**Films with (11-20) faces that contain oxygen, computed electron affinity, ionisation energy and minimum direct gap**

For 6 films with (11-20) faces that contain oxygen, the electron affinity, ionisation energy and minimum direct gap were calculated with WC using SIESTA. The results are collected in the following table. The geometries were not relaxed in these calculations but taken from an earlier relaxation with PBEsol.

| crystal | crystal structure | film | electron affinity (eV) | ionisation energy (eV) | minimum direct gap (eV) |
|---|---|---|---|---|---|
| AlInO3(11-20) | R3m | 8.1 Å | 4.99 | 6.553 | 1.6 |
| AlCuO2(11-20) | P6_3/mmc | 7.1 Å | 3.28 | 4.891 | 1.6 |
| La2SO2(11-20) | P-3m1 | 6.0 Å | 1.37 | 3.705 | 2.5 |
| Y2ScAlO6(11-20) | P-6m2 | 5.3 Å | 1.55 | 4.719 | 3.2 |
| LiTaO3(11-20) | R3c | 10.3 Å | 3.36 | 6.720 | 3.4 |
| LiNbO3(11-20) | R3c | 5.1 Å | 2.74 | 6.234 | 3.5 |

AlInO3(11-20) shows the largest electron affinity, 4.99 eV, whereas La2SO2(11-20) shows the smallest, 1.37 eV. In most cases, a crystal with a larger electron affinity also has a higher ionisation energy. AlInO3(11-20) and LiTaO3(11-20) run against this tendency. AlInO3(11-20) has the larger electron affinity of the two (4.99 eV against 3.36 eV), yet its ionisation energy is lower (6.553 eV against 6.720 eV).